### Results for point defects in crystals that contain germanium: substitution energy, distance to the site's neighbours and change in volume per atom

We calculate the substitution energy, distance to the site's neighbours and change in volume per atom of 12 point defects in crystals that contain germanium with SevenNet-0+D3(BJ), using SevenNet, and collect the values in the table below.

| crystal | crystal structure | defect | substitution energy (eV) | mean distance to neighbours (Å) | change in volume (%) |
|---|---|---|---|---|---|
| Si2GeN4 | Cc | Ga-doped, cell of 28 atoms | 0.64 | 1.90 | 0.859 |
| TiGeO4 | Cmmm | Pd-doped, cell of 24 atoms | 4.88 | 2.00 | 2.280 |
| BaGeP2O8 | C2/m | Cl-doped, cell of 36 atoms | 2.60 | 2.08 | 2.058 |
| MgZnGe2O6 | R3 | Au-doped, cell of 40 atoms | 4.18 | 2.08 | 1.799 |
| ZnGeN2 | R3m | O-doped, cell of 28 atoms | −1.35 | 2.11 | 2.289 |
| Cu2GeO4 | I4_1/amd | F-doped, cell of 28 atoms | −0.86 | 2.14 | 0.585 |
| GeSn3O8 | Pmmm | F-doped, cell of 24 atoms | 0.40 | 2.15 | 2.531 |
| Hf2SiGeO8 | I-4 | Ta-doped, cell of 24 atoms | 3.10 | 2.17 | −0.236 |
| Si3Ge3N8 | R-3m | S-doped, cell of 28 atoms | 2.49 | 2.23 | 5.006 |
| SiGeO4 | Cmmm | Cl-doped, cell of 24 atoms | 4.93 | 2.35 | 13.711 |
| SiGe4Sn | P3m1 | In-doped, cell of 36 atoms | 0.37 | 2.60 | 1.399 |
| Si2Ge2SnC | P3m1 | Sb-doped, cell of 24 atoms | 0.51 | 2.60 | 1.712 |

The change in volume per atom does not follow the substitution energy in any clear way here. The change in volume per atom ranges from −0.236 % for Ta-doped Hf2SiGeO8 to 13.711 % for Cl-doped SiGeO4. A close match in substitution energy (4.88 eV for Pd-doped TiGeO4, 4.93 eV for Cl-doped SiGeO4) comes with a clear difference in change in volume per atom (2.280 % for Pd-doped TiGeO4, 13.711 % for Cl-doped SiGeO4). All defects carry no charge. Their energies assume that atoms are exchanged with the pure elements.